Below, the minimum direct gap, effective hole mass, volume per atom and effective electron mass of 15 crystals that contain bismuth are shown. These values were obtained from r2SCAN+D4 calculations in VASP.

```json
[
  {"crystal": "BiSbSe3 (R3m)", "minimum direct gap (eV)": 0.4, "hole mass (mₑ)": 0.288, "volume per atom (Å³)": 28.266, "electron mass (mₑ)": 0.1},
  {"crystal": "InBiTe3 (R3m)", "minimum direct gap (eV)": 1.1, "hole mass (mₑ)": 0.428, "volume per atom (Å³)": 33.548, "electron mass (mₑ)": 0.2},
  {"crystal": "BiBr (C2/m)", "minimum direct gap (eV)": 1.0, "hole mass (mₑ)": 0.468, "volume per atom (Å³)": 35.331, "electron mass (mₑ)": 0.2},
  {"crystal": "BiTeI (P6_3mc)", "minimum direct gap (eV)": 1.6, "hole mass (mₑ)": 0.808, "volume per atom (Å³)": 39.042, "electron mass (mₑ)": 0.3},
  {"crystal": "BiSCl (Pnma)", "minimum direct gap (eV)": 2.3, "hole mass (mₑ)": 0.818, "volume per atom (Å³)": 26.012, "electron mass (mₑ)": 0.6},
  {"crystal": "InBiS3 (R3m)", "minimum direct gap (eV)": 1.5, "hole mass (mₑ)": 0.821, "volume per atom (Å³)": 24.374, "electron mass (mₑ)": 0.3},
  {"crystal": "BiBrO (P4/nmm)", "minimum direct gap (eV)": 2.8, "hole mass (mₑ)": 0.994, "volume per atom (Å³)": 21.126, "electron mass (mₑ)": 0.4},
  {"crystal": "BiSI (Pnma)", "minimum direct gap (eV)": 2.1, "hole mass (mₑ)": 1.070, "volume per atom (Å³)": 31.447, "electron mass (mₑ)": 0.4},
  {"crystal": "BiSBr (Pnma)", "minimum direct gap (eV)": 2.4, "hole mass (mₑ)": 1.106, "volume per atom (Å³)": 27.657, "electron mass (mₑ)": 0.4},
  {"crystal": "Zn3Bi2S2Cl8 (C2/m)", "minimum direct gap (eV)": 3.2, "hole mass (mₑ)": 1.557, "volume per atom (Å³)": 23.732, "electron mass (mₑ)": 0.8},
  {"crystal": "Hg3Bi2S2Cl8 (C2/m)", "minimum direct gap (eV)": 3.5, "hole mass (mₑ)": 1.598, "volume per atom (Å³)": 26.734, "electron mass (mₑ)": 1.4},
  {"crystal": "AlBiO3 (R3c)", "minimum direct gap (eV)": 3.4, "hole mass (mₑ)": 1.664, "volume per atom (Å³)": 10.903, "electron mass (mₑ)": 0.4},
  {"crystal": "Mg3Bi2S2Cl8 (C2/m)", "minimum direct gap (eV)": 2.4, "hole mass (mₑ)": 2.541, "volume per atom (Å³)": 24.386, "electron mass (mₑ)": 1.0},
  {"crystal": "LiBiO3 (R-3)", "minimum direct gap (eV)": 1.9, "hole mass (mₑ)": 2.585, "volume per atom (Å³)": 12.211, "electron mass (mₑ)": 0.4},
  {"crystal": "Bi2O3 (Fd-3m)", "minimum direct gap (eV)": 2.9, "hole mass (mₑ)": 2.860, "volume per atom (Å³)": 17.432, "electron mass (mₑ)": 0.5}
]
```

In most cases, a larger effective hole mass goes with a smaller volume per atom. Exceptions may occur. Against this tendency, the volume per atom of Hg3Bi2S2Cl8 (26.734 Å³) is larger than that of BiBrO (21.126 Å³), although Hg3Bi2S2Cl8 has a larger effective hole mass (1.598 mₑ against 0.994 mₑ).